We ran PET-OMat-S calculations in UPET for 18 crystals that contain zinc. The table gives the resulting volume per atom, Debye temperature and elastic constant C44 for each of them.

| crystal | structure | volume per atom (Å³) | elastic Debye temperature (K) | C44 (GPa) |
|---|---|---|---|---|
| K6ZnTe4 | P6_3mc | 40.264 | 147.66 | 7 |
| ZnCd2Te3 | I-4m2 | 33.983 | 172.71 | 21 |
| HgZnTe2 | P6_3mc | 33.144 | 161.51 | 15 |
| ZnCdTe2 | R3m | 32.891 | 179.00 | 15 |
| ZnGeSb2 | I-42d | 29.624 | 212.09 | 27 |
| La2ZnAu | P4/mmm | 26.810 | 169.88 | 22 |
| LaZn | CsCl type | 26.565 | 186.10 | 33 |
| MgZn2Se3 | I-4m2 | 24.710 | 260.92 | 30 |
| ZnCrSe2 | P3m1 | 24.076 | 178.93 | 7 |
| Mg2Zn2SeS3 | P3m1 | 22.521 | 309.58 | 18 |
| LaZn2GaAs | P4/nmm | 20.563 | 221.85 | 30 |
| ZnBe3Se3S | R3m | 18.070 | 415.59 | 41 |
| HfZn | CsCl type | 17.985 | 246.39 | 74 |
| ZnBe3Se2S2 | R3m | 17.341 | 458.02 | 45 |
| KZnF3 | cubic perovskite | 14.094 | 401.91 | 30 |
| ZnRh | CsCl type | 13.808 | 361.86 | 96 |
| ZnCo4Pb | P-6m2 | 13.593 | 235.95 | 12 |
| Zn2Re2O7 | Fd-3m | 11.918 | 417.59 | 60 |

The 4 crystals that contain tellurium have a mean elastic constant C44 of 14 GPa, compared with 38 GPa for the rest. Sorting the table by elastic constant C44 shows that the Debye temperature mostly increases along with it, in the sense that a higher elastic constant C44 tends to go with a higher Debye temperature. An exception to this trend shows up with LaZn and Mg2Zn2SeS3. Although LaZn has the higher elastic constant C44 of the two (33 GPa against 18 GPa), its Debye temperature is lower, at 186.10 K against 309.58 K. The same happens with La2ZnAu and ZnCo4Pb. Although La2ZnAu has the higher elastic constant C44 of the two (22 GPa versus 12 GPa), its Debye temperature is lower, with 169.88 K for La2ZnAu against 235.95 K for ZnCo4Pb.